All values in this table were calculated with PBEsol, using VASP. It covers the mean nearest-neighbour distance and maximum atomic spin moment of 14 crystals that contain cadmium.

```json
[
  {"crystal": "TiVCd3Cu3", "structure": "P4mm", "mean nearest-neighbour distance (Å)": 2.60, "max. spin moment of an atom (μB)": 0.273},
  {"crystal": "MgCdCuO3", "structure": "P3m1", "mean nearest-neighbour distance (Å)": 2.01, "max. spin moment of an atom (μB)": 0.466},
  {"crystal": "CdCuSn2O6", "structure": "R3", "mean nearest-neighbour distance (Å)": 2.07, "max. spin moment of an atom (μB)": 0.620},
  {"crystal": "VCdO3", "structure": "Cmcm", "mean nearest-neighbour distance (Å)": 1.86, "max. spin moment of an atom (μB)": 0.965},
  {"crystal": "CdCo3N", "structure": "Pm-3m", "mean nearest-neighbour distance (Å)": 2.05, "max. spin moment of an atom (μB)": 1.026},
  {"crystal": "PrTl2Cd", "structure": "Heusler", "mean nearest-neighbour distance (Å)": 3.21, "max. spin moment of an atom (μB)": 2.100},
  {"crystal": "CdCo2O3", "structure": "P6_3mc", "mean nearest-neighbour distance (Å)": 1.96, "max. spin moment of an atom (μB)": 2.484},
  {"crystal": "CdCo3O4", "structure": "Cm", "mean nearest-neighbour distance (Å)": 1.95, "max. spin moment of an atom (μB)": 2.535},
  {"crystal": "Cd3CoO4", "structure": "Pm-3m", "mean nearest-neighbour distance (Å)": 2.30, "max. spin moment of an atom (μB)": 2.590},
  {"crystal": "Mn5CdS", "structure": "P4/mmm", "mean nearest-neighbour distance (Å)": 2.39, "max. spin moment of an atom (μB)": 3.077},
  {"crystal": "Cd2FeAgO4", "structure": "P2/m", "mean nearest-neighbour distance (Å)": 2.11, "max. spin moment of an atom (μB)": 3.458},
  {"crystal": "CrCdTe2", "structure": "R3m", "mean nearest-neighbour distance (Å)": 2.70, "max. spin moment of an atom (μB)": 3.627},
  {"crystal": "Mg3Mn2CdO6", "structure": "Cm", "mean nearest-neighbour distance (Å)": 2.01, "max. spin moment of an atom (μB)": 4.325},
  {"crystal": "MnCdAg2Cl6", "structure": "R3", "mean nearest-neighbour distance (Å)": 2.53, "max. spin moment of an atom (μB)": 4.392}
]
```

The maximum atomic spin moment was largest for MnCdAg2Cl6 (4.392 μB) and smallest for TiVCd3Cu3 (0.273 μB). Sorting the entries by mean nearest-neighbour distance did not bring any order into the maximum atomic spin moment. CdCuSn2O6 (2.07 Å) and Cd2FeAgO4 (2.11 Å) were nearly equal in mean nearest-neighbour distance. The maximum atomic spin moment, however, was 0.620 μB for CdCuSn2O6 and 3.458 μB for Cd2FeAgO4. The 3 crystals that contain copper had a mean maximum atomic spin moment of 0.453 μB, the others one of 2.780 μB.